Substitution energy, maximum gap near the Fermi level and distance to the site's neighbours of point defects in crystals that contain germanium, a worked exercise

The substitution energy, maximum gap near the Fermi level and distance to the site's neighbours of 16 point defects in crystals that contain germanium appear in the table that follows. They come from calculations with r2SCAN, carried out in the unnamed code.

```
crystal      crystal structure                      defect  substitution energy (eV)  max. gap near the Fermi level (eV)  mean distance to neighbours (Å)
Sc2Au2GeSn               P-4m2  Zr-doped, cell of 24 atoms                      1.09                               0.353                             2.73
Al6Ge5                    R-3c  Zn-doped, cell of 44 atoms                      0.41                               0.584                             2.60
Zn2SiGeAs4                 I-4  In-doped, cell of 32 atoms                      0.45                               0.869                             2.59
Ag2HgGeTe3S                 Cm  Se-doped, cell of 32 atoms                      0.08                               0.244                             2.53
MgGeP2                   I-42d  In-doped, cell of 40 atoms                      1.80                               1.786                             2.53
Li2CdGeSe4               I-42m  Zn-doped, cell of 40 atoms                      0.01                               1.854                             2.49
Si5Ge3                     R3m  Al-doped, cell of 32 atoms                      0.76                               0.470                             2.43
Si3Ge                     P2/m   P-doped, cell of 32 atoms                      0.35                               0.631                             2.37
Ag2GeS3                 Cmc2_1  Se-doped, cell of 48 atoms                      0.21                               0.906                             2.30
Ge                    P6_3/mmc  Fe-doped, cell of 48 atoms                      2.30                               0.497                             2.30
SiGeSnN4                P2_1/m  Ce-doped, cell of 28 atoms                     -2.62                               1.346                             2.17
Zr3GeO8                   Cmmm  In-doped, cell of 48 atoms                      7.23                               2.945                             2.16
Si4Ge                     R-3m   B-doped, cell of 40 atoms                      1.01                               0.649                             2.10
CaTiGeO5                  C2/c  Ta-doped, cell of 32 atoms                      1.20                               3.293                             1.98
GeO2                    P3_121  Zn-doped, cell of 27 atoms                      5.56                               3.252                             1.87
MgGa2GeN4                  I-4  Si-doped, cell of 40 atoms                      0.11                               2.475                             1.77
```

The maximum gap near the Fermi level and the distance to the site's neighbours broadly move in opposite directions: the crystals with a larger maximum gap near the Fermi level are, for the most part, those with a smaller distance to the site's neighbours. Compare In-doped MgGeP2 with Fe-doped Ge: In-doped MgGeP2 has the larger maximum gap near the Fermi level, 1.786 eV as against 0.497 eV, and yet its distance to the site's neighbours (2.53 Å) is larger than that of Fe-doped Ge (2.30 Å). The largest maximum gap near the Fermi level in the table belongs to Ta-doped CaTiGeO5, at 3.293 eV, and the smallest to Se-doped Ag2HgGeTe3S, at 0.244 eV. Splitting the table, the mean maximum gap near the Fermi level is 3.163 eV for the 3 crystals that contain oxygen and 0.974 eV for the remaining ones.

All defects are taken as neutral, with energies referred to atoms exchanged with the pure elements.